For this exercise we take 7 crystals of two elements and tabulate their band gaps, values that were calculated with LDA using Quantum ESPRESSO 7.5. The calculations were done on structures relaxed beforehand with a separate method, r2SCAN+D3(BJ). The mean atomic mass is simply obtained from the formula of each crystal, not from the calculations.

```
crystal           band gap (eV)  mean atomic mass (u)
H2O (I4_1/amd)             5.38                     6
CuSe (wurtzite)            0.00                    71
CuSe (rock salt)           0.00                    71
SI (Aea2)                  1.12                    79
CuTe (rock salt)           0.00                    96
CI4 (C2/c)                 0.94                   104
PbI2 (P6_3mc)              2.08                   154
```

Among the crystals, 3 contain copper. Their mean band gap is 0.00 eV, against 2.38 eV for the others. Sorting the crystals by band gap leaves the mean atomic mass scattered, so within this table the two are not clearly related.